### Electron mean free path at 300 K, density, volume per atom and formation energy in crystals that contain nitrogen, calculated values

This table covers 15 crystals that contain nitrogen. It shows the electron mean free path at 300 K, density, volume per atom and formation energy of each. The values were computed with r2SCAN, using the unnamed plane-wave code.

| crystal | electron mean free path at 300 K (nm) | density (g/cm³) | volume per atom (Å³) | formation energy (eV/atom) |
|---|---|---|---|---|
| YHfN2 (R-3m) | 10.0 | 9.523 | 12.877 | -1.988 |
| Y3ZrN4 (Cmmm) | 12.2 | 6.211 | 13.834 | -1.985 |
| HfTi2TaN4 (Pmm2) | 4.3 | 10.282 | 10.320 | -1.672 |
| ZrHfCN (R3m) | 9.1 | 9.967 | 12.317 | -1.574 |
| Ti2CN (P4/mmm) | 6.6 | 5.170 | 9.776 | -1.536 |
| HfTaN2 (P-6m2) | 5.3 | 14.556 | 11.050 | -1.526 |
| Hf3CuN4 (Pm-3m) | 6.6 | 12.135 | 11.205 | -1.423 |
| TaNbN2 (P-6) | 28.6 | 10.997 | 11.396 | -1.353 |
| Ti2AlN (R-3m) | 7.9 | 4.307 | 13.177 | -1.230 |
| TiMoN2 (P312) | 2.8 | 7.286 | 9.790 | -1.124 |
| ZrNb2WN4 (P3m1) | 2.3 | 9.919 | 10.817 | -1.116 |
| Nb3VCN3 (P3m1) | 5.9 | 7.608 | 10.468 | -1.047 |
| Zr3N (R-3c) | 2.6 | 6.545 | 18.248 | -1.034 |
| Ta2WN3 (Amm2) | 3.9 | 15.402 | 10.562 | -0.944 |
| TiW3N4 (P-6m2) | 2.6 | 13.635 | 9.977 | -0.663 |

The electron mean free path at 300 K ranges from 2.3 nm to 28.6 nm. The low end is ZrNb2WN4. The high end is TaNbN2. The electron mean free path at 300 K mostly falls as the formation energy grows. A few crystals may break this pattern. TaNbN2 and HfTi2TaN4 go against this tendency. TaNbN2 has the higher formation energy, -1.353 eV/atom against -1.672 eV/atom. Yet its electron mean free path at 300 K is longer, 28.6 nm against 4.3 nm. Consider the 3 crystals that contain niobium. On average their electron mean free path at 300 K is 12.3 nm. The other crystals average 6.2 nm. Not all of these crystals are known to be makeable. Calculations like these cannot decide that. Some exist only on paper.